The table lists the density, minimum direct gap and volume per atom of 12 crystals that contain oxygen, calculated with MS2 in GPAW. The formula alone determines the mean atomic mass given in the table.

\begin{tabular}{lrrrrr}
\hline
crystal & structure & density (g/cm³) & mean atomic mass (u) & minimum direct gap (eV) & volume per atom (Å³) \\
\hline
Ca3GeO & Pm-3m & 3.30 & 41.8 & 0.25 & 21.0 \\
SrGeO3 & cubic perovskite & 6.21 & 41.6 & 1.00 & 11.1 \\
BaSnO3 & cubic perovskite & 7.15 & 60.8 & 1.71 & 14.1 \\
BaTiO3 & Amm2 & 5.98 & 46.6 & 2.71 & 12.9 \\
ScAgO2 & R-3m & 5.57 & 46.2 & 2.80 & 13.8 \\
TiO2 & P4\_2/nmc & 4.52 & 26.6 & 2.91 & 9.8 \\
SnPbO3 & cubic perovskite & 9.23 & 74.8 & 3.13 & 13.5 \\
Y2ScAlO6 & P-6m2 & 4.54 & 34.6 & 3.55 & 12.7 \\
GeO2 & P3\_121 & 4.27 & 34.9 & 3.69 & 13.6 \\
ZrO2 & fluorite & 6.27 & 41.1 & 4.16 & 10.9 \\
NaCNO & R3m & 1.93 & 16.3 & 4.99 & 14.0 \\
SiO2 & P4\_12\_12 & 2.32 & 20.0 & 6.04 & 14.3 \\
\hline
\end{tabular}

The highest density in the table belongs to SnPbO3 (9.23 g/cm³), the lowest to NaCNO (1.93 g/cm³). The tendency is clear but not strict: a higher mean atomic mass usually means a higher density. Ca3GeO goes against this: its mean atomic mass is higher than that of Y2ScAlO6 (41.8 u against 34.6 u), yet its density is lower (3.30 g/cm³ against 4.54 g/cm³). Ca3GeO is less dense than Y2ScAlO6 although its atoms are heavier. The reason is that they take up more room: 21.0 Å³ against 12.7 Å³ per atom. Likewise, ScAgO2 and ZrO2 do not follow the trend. Of the two, ScAgO2 has the higher mean atomic mass (46.2 u against 41.1 u), while its density, 5.57 g/cm³, is lower than the 6.27 g/cm³ of ZrO2. More room per atom (13.8 Å³ for ScAgO2, 10.9 Å³ for ZrO2) makes ScAgO2 the less dense of the two, even though its atoms are heavier. Nearly equal mean atomic mass does not mean nearly equal density. For Ca3GeO and ZrO2 the mean atomic mass is 41.8 u and 41.1 u, the density 3.30 g/cm³ and 6.27 g/cm³.